In this section we compare 11 crystals that contain iron. With PBE in the unnamed plane-wave code, we calculate their mean nearest-neighbour distance, density and formation energy, which the table lists. The column for mean atomic mass needs no calculation, since the formula alone determines it.

```json
[
  {"crystal": "Fe4Ni3PdB8", "structure": "Cm", "mean nearest-neighbour distance (Å)": 1.9633, "mean atomic mass (u)": 37, "density (g/cm³)": 7.474, "formation energy (eV/atom)": -0.278},
  {"crystal": "ZrFe2WO8", "structure": "Amm2", "mean nearest-neighbour distance (Å)": 1.8547, "mean atomic mass (u)": 43, "density (g/cm³)": 5.068, "formation energy (eV/atom)": -1.886},
  {"crystal": "CdFeO2", "structure": "I4_122", "mean nearest-neighbour distance (Å)": 2.0017, "mean atomic mass (u)": 50, "density (g/cm³)": 6.108, "formation energy (eV/atom)": -0.906},
  {"crystal": "Fe2SnPbO6", "structure": "P4/mmm", "mean nearest-neighbour distance (Å)": 2.0805, "mean atomic mass (u)": 53, "density (g/cm³)": 7.716, "formation energy (eV/atom)": -1.078},
  {"crystal": "Nd2FeO4", "structure": "I4/mmm", "mean nearest-neighbour distance (Å)": 2.1174, "mean atomic mass (u)": 58, "density (g/cm³)": 7.472, "formation energy (eV/atom)": -2.587},
  {"crystal": "Fe5Co2Pd3", "structure": "P4/mmm", "mean nearest-neighbour distance (Å)": 2.5512, "mean atomic mass (u)": 72, "density (g/cm³)": 9.175, "formation energy (eV/atom)": -0.028},
  {"crystal": "Fe5CoPd3Rh", "structure": "P4mm", "mean nearest-neighbour distance (Å)": 2.5991, "mean atomic mass (u)": 76, "density (g/cm³)": 9.477, "formation energy (eV/atom)": -0.031},
  {"crystal": "Fe7Co4Pt3", "structure": "P4/mmm", "mean nearest-neighbour distance (Å)": 2.5359, "mean atomic mass (u)": 87, "density (g/cm³)": 11.395, "formation energy (eV/atom)": -0.118},
  {"crystal": "Fe3CoAuPd", "structure": "Amm2", "mean nearest-neighbour distance (Å)": 2.5715, "mean atomic mass (u)": 88, "density (g/cm³)": 10.924, "formation energy (eV/atom)": 0.044},
  {"crystal": "MnFe2Pt", "structure": "Pmm2", "mean nearest-neighbour distance (Å)": 2.5655, "mean atomic mass (u)": 90, "density (g/cm³)": 11.182, "formation energy (eV/atom)": -0.045},
  {"crystal": "Fe3NiPt2", "structure": "C2/m", "mean nearest-neighbour distance (Å)": 2.6221, "mean atomic mass (u)": 103, "density (g/cm³)": 12.873, "formation energy (eV/atom)": -0.083}
]
```

Most crystals follow one pattern here: the higher the formation energy, the larger the mean nearest-neighbour distance. The trend breaks for Fe4Ni3PdB8 and Nd2FeO4. Although the formation energy of Fe4Ni3PdB8 is higher (-0.278 eV/atom, compared with -2.587 eV/atom for Nd2FeO4), the mean nearest-neighbour distance of Fe4Ni3PdB8 is smaller (1.9633 Å, compared with 2.1174 Å). The formation energy ranges from -2.587 eV/atom for Nd2FeO4 up to 0.044 eV/atom for Fe3CoAuPd.